## Properties of crystals of space group I4/mmm: density of states near the Fermi level and lattice parameter c

Listed here are 14 crystals of space group I4/mmm together with their density of states near the Fermi level and lattice parameter c. All values were obtained from HSEsol calculations carried out in the unnamed plane-wave code.

| crystal | DOS within 0.2 eV of the Fermi level (states/eV per atom) | c (Å) |
|---|---|---|
| Al2Ni5Cu | 0.445 | 6.7882 |
| V2Sn | 0.434 | 8.8171 |
| V2Al | 0.484 | 8.6418 |
| Zn2Ni5Cu | 0.381 | 6.8005 |
| V2In | 0.438 | 9.3404 |
| Fe2CoPt5 | 0.268 | 7.5346 |
| Fe2NiPt5 | 0.352 | 7.4862 |
| MnFe2Pt5 | 0.364 | 7.6383 |
| Ta2Ru | 0.584 | 9.7355 |
| V2Ga | 0.471 | 8.4138 |
| Fe2PdPt5 | 0.393 | 7.6696 |
| Nb2Ru | 0.547 | 9.6070 |
| Cr2Al | 0.457 | 8.6301 |
| RuMo2 | 0.831 | 9.1970 |

At 0.831 states/eV per atom, RuMo2 has the highest density of states near the Fermi level in the table, and Fe2CoPt5, at 0.268 states/eV per atom, has the lowest. In most cases, a crystal with a higher density of states near the Fermi level than another also has the larger lattice parameter c of the two. Compared with MnFe2Pt5, Al2Ni5Cu has a higher density of states near the Fermi level (0.445 states/eV per atom versus 0.364 states/eV per atom) but a smaller lattice parameter c (6.7882 Å versus 7.6383 Å), contrary to the general pattern. V2Al likewise departs from the trend. Its density of states near the Fermi level (0.484 states/eV per atom) is higher than that of V2In (0.438 states/eV per atom), while its lattice parameter c, at 8.6418 Å, is smaller than the 9.3404 Å of V2In. Averaged over the 3 crystals that contain ruthenium, the density of states near the Fermi level is 0.654 states/eV per atom. The remaining crystals give a mean of 0.408 states/eV per atom. With almost equal density of states near the Fermi level values of 0.445 states/eV per atom and 0.438 states/eV per atom, Al2Ni5Cu and V2In nevertheless show distinctly different lattice parameter c values, 6.7882 Å and 9.3404 Å. For the series V2Al 0.484 states/eV per atom, V2Ga 0.471 states/eV per atom, V2In 0.438 states/eV per atom, whose members differ only in one element taken from successive periods of the same group, the density of states near the Fermi level decreases at every step.